# Computed volume per atom and density for crystals of space group F-43m

Here we summarize PBE calculations in the unnamed code of the volume per atom and density for 13 crystals of space group F-43m. The column with the mean atomic mass needs no calculation, since it follows from the formula.

| crystal | mean atomic mass (u) | volume per atom (Å³) | density (g/cm³) |
|---|---|---|---|
| FeBr4 | 75.09 | 58.92 | 2.12 |
| Mg5Se | 33.42 | 41.17 | 1.35 |
| BAs5 | 64.24 | 37.70 | 2.83 |
| Ge5Sn | 80.31 | 33.50 | 3.98 |
| WGe5 | 91.17 | 31.73 | 4.77 |
| Mg4TiN | 26.52 | 27.49 | 1.60 |
| Zr2Si | 70.18 | 24.22 | 4.81 |
| Ge | 72.63 | 23.68 | 5.09 |
| GeCl5 | 41.65 | 22.25 | 3.11 |
| SnO2 | 50.24 | 20.36 | 4.10 |
| PtIr4 | 192.79 | 18.91 | 16.93 |
| PtB5 | 41.52 | 14.08 | 4.90 |
| Cu5Mo | 68.95 | 12.86 | 8.90 |

- As a rule, the volume per atom is smaller where the density is higher, with some exceptions.
- The trend does not hold for WGe5 and GeCl5. With 4.77 g/cm³ against 3.11 g/cm³, WGe5 has the higher density, and still its volume per atom, at 31.73 Å³, is larger than that of GeCl5, at 22.25 Å³.
- The higher density of WGe5 comes from the mass of its atoms. Their average is 91.17 u, against 41.65 u for GeCl5, which more than makes up for the larger volume per atom of WGe5.
- A second exception is BAs5 against Mg4TiN: BAs5 has the higher density (2.83 g/cm³ against 1.60 g/cm³), yet its volume per atom of 37.70 Å³ is larger than the 27.49 Å³ of Mg4TiN.
- Why is BAs5 denser than Mg4TiN when its volume per atom is larger? Its atoms are heavier on average, 64.24 u against 26.52 u, and that explains it.
- Of all the crystals listed, FeBr4 has the largest volume per atom (58.92 Å³) and Cu5Mo the smallest (12.86 Å³).